Mean nearest-neighbour distance, formation energy and density for a set of crystals that contain vanadium

For 8 crystals that contain vanadium, we calculated the mean nearest-neighbour distance, formation energy and density with optPBE-vdW as implemented in VASP. The mean atomic mass in the table is not a result of the calculations. It follows directly from the chemical formula.

| crystal | mean atomic mass (u) | mean nearest-neighbour distance (Å) | formation energy (eV/atom) | density (g/cm³) |
|---|---|---|---|---|
| VGe2 (I4/mmm) | 65 | 2.67 | −0.0565 | 7.208 |
| VMoGe4 (Cmmm) | 73 | 2.68 | −0.0602 | 7.884 |
| VMoGe4 (Cmme) | 73 | 2.68 | −0.0640 | 7.891 |
| Ti2VSi4Ge2 (C222) | 45 | 2.58 | −0.3425 | 5.120 |
| ZrVW2N2 (Amm2) | 90 | 2.04 | −0.5770 | 11.414 |
| Ta3VN2 (P3m1) | 104 | 2.14 | −0.8641 | 13.266 |
| TiVN2 (R-3m) | 32 | 2.09 | −1.4975 | 5.705 |
| VCdO3 (I4/mcm) | 42 | 2.02 | −1.9971 | 6.379 |

The mean atomic mass mostly increases with the density, so a higher density usually means a higher mean atomic mass. A departure from this pattern appears for TiVN2 and Ti2VSi4Ge2. The density is higher for TiVN2 (5.705 g/cm³) than for Ti2VSi4Ge2 (5.120 g/cm³), yet the mean atomic mass is lower for TiVN2 (32 u) than for Ti2VSi4Ge2 (45 u). Ti2VSi4Ge2 is less dense than TiVN2 despite heavier atoms. Its volume per atom is 14.568 Å³, whereas that of TiVN2 is 9.228 Å³. Density is the ratio of mean atomic mass to volume per atom. The larger volume of Ti2VSi4Ge2 therefore explains its lower density. Averaged over the 3 crystals that contain nitrogen, the density is 10.128 g/cm³, against 6.896 g/cm³ for the rest. The density is highest for Ta3VN2 and lowest for Ti2VSi4Ge2.